## Computed band gaps of crystals that contain tellurium

Calculated here with PBEsol in ABINIT 10.8.3: band gaps of 10 crystals that contain tellurium, one row per crystal. Unlike the other columns, the mean atomic mass was not obtained from the calculations. It follows from the formula.

```
crystal       structure  band gap (eV)  mean atomic mass (u)
TeO2           P4_32_12          2.737                    53
Sc2TeSeO            R3m          0.000                    62
Ga2TeS           P4/mmm          0.000                    75
Cd3TeS2            C2/m          0.000                    88
Sc2In2Te3Se3       Imm2          0.000                    94
ZnCdTeSe            R3m          0.645                    96
K2LaYTe4           C2/m          1.295                   102
Cd3Hg2Te3Se2        R3m          0.000                   128
Pb3TeSe2          P-3m1          0.348                   151
HgTe             P3_221          0.370                   164
```

For this set, mean atomic mass shows no obvious dependence on band gap. Usually PBEsol gives band gaps below the measured ones.